Calculated layer spacing, band gap and energy above the bulk for sheets that contain oxygen

This brief collects calculated values of layer spacing, band gap and energy above the bulk for 14 sheets that contain oxygen. All calculations were done with rVV10 in the unnamed plane-wave code.

| crystal | form | layer spacing (Å) | band gap (eV) | energy above the bulk (J/m²) |
|---|---|---|---|---|
| Cr3InCl4O4 | 2 layers | 7.843 | 0.7 | 0.299 |
| MnCrAl2Cl4O4 | 2 layers | 7.797 | 0.2 | 0.298 |
| NiIClO8 | 2 layers | 7.312 | 0.7 | 0.261 |
| MoO3 | 2 layers | 7.104 | 1.8 | 0.437 |
| TiGeO3 | 2 layers | 6.393 | 1.6 | 0.313 |
| ZnWO4 | 2 layers | 6.368 | 3.2 | 0.449 |
| SnO | 3 layers | 5.935 | 1.8 | 0.404 |
| MgMn2O8 | 3 layers | 5.735 | 1.6 | 0.349 |
| CrH2O2 | 2 layers | 5.658 | 0.2 | 0.873 |
| SnPb5O6 | 2 layers | 5.083 | 1.5 | 0.500 |
| Pt4SeS3O4 | 2 layers | 4.529 | 0.0 | 1.073 |
| CuSnO2 | 4 layers | 4.389 | 0.0 | 0.424 |
| ZnPbO2 | 4 layers | 4.325 | 0.0 | 0.659 |
| AuHO2 | 3 layers | 3.369 | 1.1 | 0.466 |

In most cases, a crystal whose layer spacing is larger has a lower energy above the bulk. For MoO3 and MgMn2O8, the relation is reversed. The layer spacing of MoO3 is larger (7.104 Å against 5.735 Å), but its energy above the bulk is higher (0.437 J/m² against 0.349 J/m²).

The crystals MgMn2O8 and CrH2O2 have nearly the same layer spacing (5.735 Å and 5.658 Å), but clearly different values of the energy above the bulk: 0.349 J/m² and 0.873 J/m². On average, the energy above the bulk is 0.286 J/m² for the 3 crystals that contain chlorine, and 0.541 J/m² for the rest.